Calculations with MACE-MPA-0 in MACE supplied the elastic constant C12, elastic constant C44 and elastic constant C33 for the 9 crystals that contain bromine listed here. The column for mean atomic mass stands apart from the others, since it is obtained from the formula alone.

```
crystal    structure  C12 (GPa)  mean atomic mass (u)  C44 (GPa)  C33 (GPa)
Li6BrClO2     P4/mmm       37.4                 18.90      46.33         98
Co2BrN          P3m1       58.4                 52.94      16.98        106
InSb2BrO4     P4/mmm      110.9                 62.78      17.02         68
NaAuBrCl         R3m       39.8                 83.83       1.41         21
LaYBr6           P-6       25.9                 88.41      18.38         66
CuAgIBr          R3m       24.9                 94.56       6.69         56
Cd2AsBr         R-3m       36.6                 94.91       3.17         64
Cs2BrCl       P4/mmm        5.2                 95.29       3.61         32
Rb3I2Br        P-3m1        6.4                 98.35       7.04         15
```

Crystals with a higher elastic constant C44 tend, on the whole, to have a higher elastic constant C33 as well. One departure from the rule concerns Rb3I2Br and Cd2AsBr. Although Rb3I2Br has the higher elastic constant C44 (7.04 GPa, compared with 3.17 GPa), its elastic constant C33 of 15 GPa is lower than the 64 GPa of Cd2AsBr.